### Table of density of states near the Fermi level and lattice parameter a for crystals of space group P-62m

For 10 crystals of space group P-62m, the density of states near the Fermi level and lattice parameter a were calculated with WC using SIESTA 5.4.2. The results are given in the table. Values of the mean atomic mass were obtained from the formula, not from the calculations.

```json
[
  {"crystal": "Sc3TiO6", "mean atomic mass (u)": 27.87, "DOS within 0.2 eV of the Fermi level (states/eV per atom)": 0.48, "a (Å)": 6.30},
  {"crystal": "Y3TiO6", "mean atomic mass (u)": 41.06, "DOS within 0.2 eV of the Fermi level (states/eV per atom)": 0.48, "a (Å)": 6.79},
  {"crystal": "Ni2Si", "mean atomic mass (u)": 48.49, "DOS within 0.2 eV of the Fermi level (states/eV per atom)": 0.42, "a (Å)": 6.44},
  {"crystal": "La3TiO6", "mean atomic mass (u)": 56.06, "DOS within 0.2 eV of the Fermi level (states/eV per atom)": 0.44, "a (Å)": 7.27},
  {"crystal": "NbMnSi", "mean atomic mass (u)": 58.64, "DOS within 0.2 eV of the Fermi level (states/eV per atom)": 0.71, "a (Å)": 6.38},
  {"crystal": "ZrAlNi", "mean atomic mass (u)": 58.97, "DOS within 0.2 eV of the Fermi level (states/eV per atom)": 0.52, "a (Å)": 6.81},
  {"crystal": "Sc6FeSb2", "mean atomic mass (u)": 63.23, "DOS within 0.2 eV of the Fermi level (states/eV per atom)": 0.95, "a (Å)": 7.57},
  {"crystal": "ZrNiCu", "mean atomic mass (u)": 71.15, "DOS within 0.2 eV of the Fermi level (states/eV per atom)": 0.73, "a (Å)": 6.66},
  {"crystal": "ZrNiSn", "mean atomic mass (u)": 89.54, "DOS within 0.2 eV of the Fermi level (states/eV per atom)": 0.60, "a (Å)": 6.88},
  {"crystal": "YInPt", "mean atomic mass (u)": 132.94, "DOS within 0.2 eV of the Fermi level (states/eV per atom)": 0.67, "a (Å)": 7.63}
]
```

- With 0.95 states/eV per atom, the density of states near the Fermi level of Sc6FeSb2 is the highest in the set. With 0.42 states/eV per atom, that of Ni2Si is the lowest.
- For most pairs of crystals in the table, the one with the higher mean atomic mass also has the higher density of states near the Fermi level.
- An exception is YInPt: its mean atomic mass is higher than that of Sc6FeSb2 (132.94 u against 63.23 u), yet its density of states near the Fermi level is lower (0.67 states/eV per atom against 0.95 states/eV per atom).
- Averaged over the 3 crystals that contain oxygen, the density of states near the Fermi level is 0.47 states/eV per atom, while the other crystals give a mean of 0.66 states/eV per atom.